**The elastic constant C33, elastic constant C12 and density of crystals of two elements**

The elastic constant C33, elastic constant C12 and density of 11 crystals of two elements are given in the table below. None of these values is measured: each was calculated with PET-MAD-S 1.6 in UPET 0.3.1.

| crystal | C33 (GPa) | C12 (GPa) | density (g/cm³) |
|---|---|---|---|
| HfAl2 (P6/mmm) | 216.2 | 91.1 | 7.380 |
| YGa2 (P6/mmm) | 80.5 | 52.5 | 6.110 |
| Zn5Sn7 (I4mm) | 70.5 | 61.5 | 6.960 |
| Ag3Au2 (R-3m) | 160.7 | 88.7 | 13.579 |
| Al3Cd (P-6m2) | 98.3 | 70.2 | 4.569 |
| Si7Pb3 (R3m) | 124.1 | 38.5 | 5.229 |
| Cs2Te (P6_3/mmc) | 23.6 | 20.4 | 4.593 |
| CuAu6 (R-3m) | 160.6 | 109.0 | 17.358 |
| MgS (wurtzite) | 85.0 | 47.7 | 2.060 |
| Nb4Cu3 (P6/mmm) | 315.7 | 131.0 | 8.716 |
| TiAl (P4/mmm) | 163.7 | 36.3 | 3.861 |

The data suggest that the elastic constant C12 tends to increase with the density, even if not every crystal follows this. Cs2Te goes against this. Its density is higher than that of MgS (4.593 g/cm³ against 2.060 g/cm³), yet its elastic constant C12 is lower (20.4 GPa against 47.7 GPa). Another case that does not fit is YGa2 against Al3Cd. Although YGa2 has the higher density, at 6.110 g/cm³ rather than 4.569 g/cm³, its elastic constant C12 of 52.5 GPa is lower than the 70.2 GPa calculated for Al3Cd.